### Calculated density of states near the Fermi level and maximum atomic spin moment across films that contain manganese

The table below lists the density of states near the Fermi level and maximum atomic spin moment of 7 films that contain manganese, all calculated with PBEsol in CP2K. We take the structures as relaxed with PBE and do not relax them again.

```
crystal         crystal structure    film  DOS within 0.2 eV of the Fermi level (states/eV per atom)  max. spin moment of an atom (μB)
Mn2WB4(010)                  Immm   7.7 Å                                                        0.5                              3.17
MnFeO2(001)              I4_1/amd   4.5 Å                                                        0.5                              4.63
MnGa(110)                  P4/mmm  13.4 Å                                                        0.6                              3.63
Mn2ZnNi(110)               P4/mmm   4.1 Å                                                        0.6                              4.07
MnCrTe2(11-20)                R3m   8.9 Å                                                        0.6                              4.73
TaMnSi4(100)                 C2/m   3.9 Å                                                        0.8                              1.88
MnPt3(111)             Cu3Au type   6.8 Å                                                        1.1                              4.42
```

The maximum atomic spin moment ranges from 1.88 μB for TaMnSi4(100) up to 4.73 μB for MnCrTe2(11-20). This set of crystals reveals no clear connection between the maximum atomic spin moment and the density of states near the Fermi level.